**Crystals that contain scandium: density of states near the Fermi level and formation energy**

This table gives calculated values of the density of states near the Fermi level and formation energy for 11 crystals that contain scandium, obtained with r2SCAN in the unnamed code. No calculation is involved in the mean atomic mass, which follows from the composition given by the formula.

| crystal | structure | mean atomic mass (u) | DOS within 0.2 eV of the Fermi level (states/eV per atom) | formation energy (eV/atom) |
|---|---|---|---|---|
| Lu3Sc5S | P-62m | 86.86 | 1.1 | -0.44 |
| Sc2GaCu | P4/mmm | 55.80 | 0.7 | -0.49 |
| YSc3N | Pm-3m | 47.56 | 1.7 | -0.57 |
| ScNbInC | P6_3mc | 66.17 | 0.3 | -0.69 |
| NaSc2AgTe4 | P4/mmm | 91.40 | 0.2 | -1.00 |
| KScNb2O6 | P4/mmm | 36.59 | 0.5 | -2.69 |
| Sc2Ga2As3N | I4/mmm | 58.52 | 0.2 | -0.74 |
| LaScPb | I4/mmm | 130.36 | 1.4 | -0.66 |
| LiY6Sc | P-6m2 | 73.17 | 1.8 | 0.10 |
| ScAl2 | cubic Laves | 32.97 | 0.6 | -0.55 |
| Sc2SnPbO6 | P4/mmm | 51.18 | 0.5 | -2.06 |

In most of the table, where the formation energy is higher, the density of states near the Fermi level is higher as well. Sc2Ga2As3N and KScNb2O6 run against this tendency. Although the formation energy of Sc2Ga2As3N is higher, -0.74 eV/atom as against -2.69 eV/atom, its density of states near the Fermi level (0.2 states/eV per atom) is lower than that of KScNb2O6 (0.5 states/eV per atom). The formation energy ranges from -2.69 eV/atom for KScNb2O6 to 0.10 eV/atom for LiY6Sc.

Whether every crystal listed here can actually be made is not settled by such calculations, and some are known only on paper.